Here we compare 11 films with (10-10) faces. We calculate their mean nearest-neighbour distance and surface energy with PBE, using Quantum ESPRESSO 7.5.

```
crystal         crystal structure    film  mean nearest-neighbour distance (Å)  surface energy (J/m²)
TaW2(10-10)                 P-3m1  15.8 Å                                 2.69                    3.4
V2AlC(10-10)             P6_3/mmc  10.1 Å                                 2.17                    3.1
Ru(10-10)                     hcp  18.8 Å                                 2.65                    3.0
Si5PbC6(10-10)               P31m   9.6 Å                                 1.87                    2.3
HfGaRh(10-10)               P-62m  12.5 Å                                 2.64                    1.9
CaAgP(10-10)                P-62m  18.3 Å                                 2.73                    1.0
GaP(10-10)               wurtzite   6.7 Å                                 2.32                    0.6
PtPb(10-10)             NiAs type   3.8 Å                                 2.81                    0.6
NaHg2(10-10)               P6/mmm   4.5 Å                                 3.17                    0.3
K3I2Br(10-10)               P-3m1   4.3 Å                                 3.26                    0.2
CsInI2(10-10)               P-3m1   4.5 Å                                 3.50                    0.1
```

Crystals with a larger mean nearest-neighbour distance mostly have a lower surface energy. TaW2(10-10) and Si5PbC6(10-10) break the tendency. The mean nearest-neighbour distance is larger for TaW2(10-10) (2.69 Å, against 1.87 Å), while the surface energy is higher for TaW2(10-10) (3.4 J/m², against 2.3 J/m²).